## Density and elastic constant C11 across a set of crystals of space group I4/mmm that contain nitrogen

This section collects the density and elastic constant C11 of 8 crystals of space group I4/mmm that contain nitrogen. Every value was obtained from PBE calculations carried out in the unnamed plane-wave code.

| crystal | density (g/cm³) | C11 (GPa) |
|---|---|---|
| Sc3BN4 | 3.93 | 249.2 |
| Sc3Al2N5 | 4.13 | 420.8 |
| Y2Sc3N5 | 4.92 | 356.5 |
| Sc3Ga2N5 | 5.26 | 374.9 |
| Sc3In2N5 | 5.95 | 363.5 |
| YIn2BN4 | 6.32 | 125.8 |
| YAlIn2N4 | 6.66 | 249.7 |
| Hf3CN2 | 13.22 | 490.3 |

Here the elastic constant C11 varies without any evident dependence on the density. For the 3 crystals that contain yttrium, the elastic constant C11 averages 244.0 GPa. The remaining entries average 379.7 GPa.